### Calculated volume per atom and density across crystals that contain tellurium

The values of volume per atom and density in the table come from PBE calculations in VASP 6.6.1 on 10 crystals that contain tellurium. The formula alone fixes the mean atomic mass, so the calculations do not affect it.

```
crystal	volume per atom (Å³)	mean atomic mass (u)	density (g/cm³)
B2Te (P4/mmm)	19.88	49.74	4.2
Sc3Te (Fm-3m)	22.78	65.62	4.8
Y2Te (antifluorite)	30.79	101.80	5.5
HoSbTe3 (P4/mmm)	35.43	133.90	6.3
SiTe3 (Pm-3n)	26.63	102.72	6.4
Sn3Te (Im-3m)	30.61	120.93	6.6
Hf2SnTe6 (R-3)	33.93	137.92	6.7
BTe (rock salt)	16.50	69.20	7.0
TlBTe2 (P4/mmm)	26.96	117.60	7.2
In3Mo3Te (R-3m)	21.55	108.56	8.4
```

Where the mean atomic mass is higher, the volume per atom is usually larger too. An exception is TlBTe2, whose mean atomic mass of 117.60 u is higher than that of Y2Te (101.80 u), while its volume per atom, 26.96 Å³, is smaller than that of Y2Te, 30.79 Å³. The volume per atom reaches its maximum for HoSbTe3 (35.43 Å³) and its minimum for BTe (16.50 Å³). With PBE, volumes usually come out slightly large, and densities slightly small as a result.